Computed values of Drude plasma energy and Fermi velocity for crystals of two elements

Below are 7 crystals of two elements with their Drude plasma energy and Fermi velocity. All values are calculated, with rev-vdW-DF2 in VASP.

| crystal | Drude plasma energy (eV) | mean Fermi velocity (×10⁵ m/s) |
|---|---|---|
| TaS2 (R-3m) | 4.6 | 5.23 |
| IrRu2 (CdI2 type) | 9.1 | 5.90 |
| ReO3 (ReO3 type) | 5.6 | 8.29 |
| NbS2 (R-3m) | 4.3 | 4.37 |
| HfN (rock salt) | 9.2 | 10.73 |
| AlIr (CsCl type) | 4.4 | 4.38 |
| ZrN (rock salt) | 8.7 | 10.05 |

In this table the highest Fermi velocity belongs to HfN, with 10.73 ×10⁵ m/s, and the lowest Fermi velocity to NbS2, with 4.37 ×10⁵ m/s. As a rule, the Fermi velocity and the Drude plasma energy rise together in this table, though not in every case. One deviation concerns ReO3 and IrRu2: with 8.29 ×10⁵ m/s against 5.90 ×10⁵ m/s, ReO3 has the higher Fermi velocity, yet its Drude plasma energy, 5.6 eV, is lower than the 9.1 eV of IrRu2.